The following table gives the formation energy and minimum direct gap of 13 crystals of four elements. Every value in it was calculated with PBEsol in Quantum ESPRESSO.

| crystal | formation energy (eV/atom) | minimum direct gap (eV) |
|---|---|---|
| LaY5Ta2O14 (C2/m) | -3.5000 | 3.6 |
| HfTiSi2O8 (I-4m2) | -3.0908 | 2.8 |
| Mg4TiSiO8 (P3m1) | -2.8535 | 4.6 |
| AlCuSi2O6 (C2/c) | -2.4831 | 2.8 |
| Mg3GaInO6 (R3m) | -2.3073 | 2.2 |
| K2MgTiO4 (Pmm2) | -2.2643 | 0.6 |
| ScAlCu2O4 (P-6m2) | -2.2100 | 2.1 |
| Zn4AlInO7 (P6_3/mmc) | -1.8143 | 1.3 |
| NaLaPb2O6 (I-42m) | -1.6238 | 0.2 |
| CsPbBrCl2 (P4/mmm) | -1.5034 | 1.5 |
| CaScTlN2 (R3m) | -0.9252 | 2.0 |
| Zn5TeSe2S2 (R3m) | -0.6300 | 0.3 |
| Ga2In3AsP4 (Imm2) | -0.2518 | 0.5 |

Of the crystals in the table, Ga2In3AsP4 has the highest formation energy (-0.2518 eV/atom) and LaY5Ta2O14 the lowest (-3.5000 eV/atom). On the whole, crystals with a higher formation energy have a smaller minimum direct gap, though the rule is not strict. I would point to CaScTlN2 and K2MgTiO4 as a case that goes against this. Although CaScTlN2 has the higher formation energy (-0.9252 eV/atom, compared with -2.2643 eV/atom), its minimum direct gap (2.0 eV) is larger than that of K2MgTiO4 (0.6 eV). Of the crystals in the table, 9 contain oxygen. Their mean formation energy is -2.4608 eV/atom, against -0.8276 eV/atom for the remaining ones.